**Table of effective hole mass, band gap, formation energy and mean nearest-neighbour distance for crystals that contain oxygen**

We calculated the effective hole mass, band gap, formation energy and mean nearest-neighbour distance of 9 crystals that contain oxygen with PBE in VASP. The table reports the results. These calculations say nothing about whether every crystal listed can be made. A few exist only on paper.

| crystal | structure | hole mass (mₑ) | band gap (eV) | formation energy (eV/atom) | mean nearest-neighbour distance (Å) |
|---|---|---|---|---|---|
| Pb6Se5O | C2/m | 0.139 | 0.39 | -0.58 | 2.873 |
| K2Sn2O3 | R-3m | 0.234 | 1.23 | -1.45 | 2.346 |
| CsYSn2O6 | P4/mmm | 1.753 | 0.79 | -1.94 | 2.215 |
| ScInBi2O6 | R3 | 4.341 | 2.92 | -1.87 | 2.153 |
| Lu2AlGaO6 | C2/m | 2.598 | 3.40 | -2.95 | 1.988 |
| ZrHfTi2O8 | Imm2 | 2.331 | 2.31 | -3.24 | 1.983 |
| ZnTeO4 | Pnma | 2.119 | 1.08 | -0.98 | 1.883 |
| BaZrSi3O9 | P-6c2 | 2.574 | 4.75 | -3.05 | 1.752 |
| HfSiN2O | P2_1 | 2.852 | 3.63 | -1.83 | 1.751 |

Among these crystals, ScInBi2O6 reaches the largest effective hole mass. The crystal with the smallest effective hole mass is Pb6Se5O. Crystals with a larger effective hole mass tend to have a larger band gap as well. Compare ScInBi2O6 with BaZrSi3O9. The effective hole mass is 4.341 mₑ for ScInBi2O6 and 2.574 mₑ for BaZrSi3O9. The band gap, however, is 2.92 eV for ScInBi2O6 and 4.75 eV for BaZrSi3O9, so it is smaller for ScInBi2O6.